# Maximum shift of a host atom, defect formation energy, outward shift of the neighbours and density of states near the Fermi level for a set of point defects in crystals that contain nitrogen

We calculated the maximum shift of a host atom, defect formation energy, outward shift of the neighbours and density of states near the Fermi level of 8 point defects in crystals that contain nitrogen with PBEsol in Quantum ESPRESSO and give the results in the table.

```
crystal,crystal structure,defect,max. shift of a host atom (Å),defect formation energy (eV),mean outward shift of neighbours (Å),DOS within 0.4 eV of the Fermi level (states/eV per atom)
Al2InPN2,P3m1,"P-on-N antisite (next to 1 Al), cell of 24 atoms",0.6,1.8,0.58,0.1
ZrNbCN,P4/mmm,"N vacancy, cell of 31 atoms",0.1,3.1,0.07,0.4
CuRh2N2Cl2,R3m,"Rh-on-Cu antisite (3-fold site), cell of 28 atoms",0.2,0.3,0.06,0.5
ZrTi2N3,P-3m1,"Zr-on-Ti antisite, cell of 24 atoms",0.1,0.3,0.06,0.4
Ti2CN,R-3m,"Ti vacancy (next to 6 C), cell of 31 atoms",0.1,8.2,0.05,0.3
Ti4C3N,Pm-3m,"Ti vacancy (next to 6 C), cell of 31 atoms",0.0,8.4,0.04,0.3
ZrHfN2,P4/mmm,"N vacancy (next to 2 Hf and 4 Zr), cell of 31 atoms",0.1,3.5,0.03,0.3
WMoN2,P-6m2,"W-on-Mo antisite, cell of 36 atoms",0.0,0.5,-0.02,0.5
```

No crystal here has an outward shift of the neighbours above that of the P-on-N antisite in Al2InPN2, which is 0.58 Å, and none has one below that of the W-on-Mo antisite in WMoN2, which is -0.02 Å. In most cases a crystal whose outward shift of the neighbours is larger than another's also has a maximum shift of a host atom that is larger. One case against the tendency: the N vacancy in ZrNbCN has an outward shift of the neighbours of 0.07 Å and the Rh-on-Cu antisite in CuRh2N2Cl2 one of 0.06 Å, but the maximum shift of a host atom of the N vacancy in ZrNbCN (0.1 Å) is smaller than that of the Rh-on-Cu antisite in CuRh2N2Cl2 (0.2 Å).

All defects here are neutral. Their energies refer to atoms exchanged with the pure elements.